The table below lists the electron affinity and band gap of 18 films with (110) faces. All values were calculated with PBE in SIESTA 5.4.2. Keep in mind that the structures were first relaxed with PBEsol, and only then were the values calculated with another method.

| crystal | crystal structure | film | electron affinity (eV) | band gap (eV) |
|---|---|---|---|---|
| Li4PC2N3(110) | Amm2 | 4.0 Å | 1.372 | 3.501 |
| NaLaS2(110) | I4_1/amd | 4.1 Å | 1.723 | 3.000 |
| HfGeTe4(110) | Cmc2_1 | 11.5 Å | 4.104 | 0.557 |
| Cs2PdF6(110) | Fm-3m | 12.6 Å | 5.039 | 2.019 |
| MgZnHF3(110) | Cmcm | 9.0 Å | 2.020 | 5.563 |
| TiO2(110) | C2/m | 7.1 Å | 4.377 | 2.852 |
| Ca3BN3(110) | P4/mmm | 7.5 Å | 1.412 | 1.040 |
| SrTe(110) | rock salt | 14.0 Å | 1.994 | 1.818 |
| VCrO4(110) | Cmcm | 9.2 Å | 4.411 | 0.205 |
| InCuSe2(110) | I-42d | 4.1 Å | 3.865 | 1.451 |
| BN(110) | zinc blende | 7.6 Å | 4.158 | 2.450 |
| Sc3Ga2N5(110) | I4/mmm | 8.8 Å | 2.947 | 0.736 |
| Mg2ZnCdO4(110) | P4mm | 4.4 Å | 3.247 | 1.618 |
| SiO2(110) | rutile | 11.9 Å | 4.051 | 3.913 |
| AlGaO3(110) | C2/m | 5.8 Å | 3.988 | 3.072 |
| GaN(110) | – | 10 Å, Ga at the surface | 3.960 | 1.695 |
| Mg3ZnO4(110) | P4/mmm | 4.2 Å | 2.075 | 2.633 |
| SiGe(110) | zinc blende | 7.8 Å, H-capped | 3.235 | 1.315 |

In this table, the band gap and the electron affinity are not related in any clear way. The largest electron affinity belongs to Cs2PdF6(110) (5.039 eV), and the smallest to Li4PC2N3(110) (1.372 eV).